Calculated values of the surface energy, density of states near the Fermi level and maximum atomic spin moment for 13 films that contain cobalt are collected in the table. The calculations used PBE in the unnamed plane-wave code.

```
crystal	crystal structure	film	surface energy (J/m²)	DOS within 0.2 eV of the Fermi level (states/eV per atom)	max. spin moment of an atom (μB)
Al3CoNiPt(110)	C2/m	9.7 Å	1.560	0.49	0.00
CoSi(110)	CsCl type	9.8 Å	0.873	0.58	0.64
Zr2VCoH6(010)	Amm2	3.6 Å	1.395	0.48	0.83
ScTaCo2(110)	P4/mmm	13.1 Å	1.685	0.78	0.91
CoAg(11-20)	R-3m	6.8 Å	1.062	1.06	1.87
Co2Ni3Cu2(11-20)	R3m	6.2 Å	2.104	1.14	1.92
Co5NiRu(010)	Cm	6.3 Å	2.449	1.49	1.93
CoRh(10-10)	R-3m	4.6 Å	2.192	1.50	2.03
Fe5Co(010)	Cmmm	8.0 Å	2.409	0.97	2.76
Fe2CoNi(100)	Imm2	3.7 Å	2.186	1.10	2.95
Fe2CoPd(110)	P4/mmm	5.8 Å	1.976	0.72	2.97
FeCoPd2(110)	Pmmm	8.7 Å	1.555	0.94	3.09
LuMnCoSi2(100)	I-4m2	3.9 Å	1.842	0.79	3.19
```

Of all the crystals listed, CoRh(10-10) has the highest density of states near the Fermi level (1.50 states/eV per atom) and Zr2VCoH6(010) the lowest (0.48 states/eV per atom). On the whole, the density of states near the Fermi level is higher where the surface energy is higher. Fe2CoPd(110) goes against this tendency. Its surface energy is higher than that of CoAg(11-20) (1.976 J/m² against 1.062 J/m²), yet its density of states near the Fermi level, 0.72 states/eV per atom, is lower than the 1.06 states/eV per atom of CoAg(11-20). The surface energy of Al3CoNiPt(110) (1.560 J/m²) is close to that of FeCoPd2(110) (1.555 J/m²). Their density of states near the Fermi level, however, differs clearly: 0.49 states/eV per atom for Al3CoNiPt(110), 0.94 states/eV per atom for FeCoPd2(110).